We calculated the substitution energy, change in volume per atom and distance to the site's neighbours of 15 scandium-doped crystals that contain oxygen with PET-OMat-S, using UPET 0.3.1, and collected the results in the table below.

| crystal | crystal structure | defect | substitution energy (eV) | change in volume (%) | mean distance to neighbours (Å) |
|---|---|---|---|---|---|
| Zr4H7O | P-43m | Sc-doped, cell of 24 atoms | −0.5 | −0.35 | 2.114 |
| Al2GaInO6 | R3 | Sc-doped, cell of 40 atoms | −4.0 | 1.27 | 2.106 |
| HfSiO4 | I4_1/amd | Sc-doped, cell of 36 atoms | 2.5 | 0.54 | 2.237 |
| ZrHfO4 | P2_1 | Sc-doped, cell of 24 atoms | 2.4 | −0.49 | 2.197 |
| YTaO4 | C2/c | Sc-doped, cell of 24 atoms | 1.0 | −2.49 | 2.303 |
| Ba2ZrHfO6 | P4/mmm | Sc-doped, cell of 40 atoms | 2.2 | 0.11 | 2.138 |
| ZrHf3O8 | Amm2 | Sc-doped, cell of 24 atoms | 2.8 | 0.41 | 2.107 |
| AlInO3 | R32 | Sc-doped, cell of 40 atoms | −4.9 | −0.66 | 2.144 |
| HfSi2SnO8 | I-4m2 | Sc-doped, cell of 48 atoms | −4.5 | 0.37 | 2.240 |
| SrHfO3 | Pnma | Sc-doped, cell of 40 atoms | 1.9 | 0.12 | 2.122 |
| KLaHf2O6 | I-42m | Sc-doped, cell of 40 atoms | 1.1 | −1.47 | 2.088 |
| TiGeO4 | P-42_1m | Sc-doped, cell of 24 atoms | 1.2 | 2.29 | 2.080 |
| ZrO2 | P4_2/nmc | Sc-doped, cell of 24 atoms | 2.7 | −0.07 | 2.101 |
| HfTiO4 | Pmn2_1 | Sc-doped, cell of 24 atoms | 1.4 | 2.28 | 2.058 |
| Lu2O3 | P-3m1 | Sc-doped, −1.5% biaxial strain in the (0001) plane, cell of 30 atoms | 0.5 | −0.42 | 2.293 |

Looking at the substitution energy, Sc-doped ZrHf3O8 comes out on top with 2.8 eV, and Sc-doped AlInO3 comes last with −4.9 eV. We see no clear link between the substitution energy and the distance to the site's neighbours for these crystals.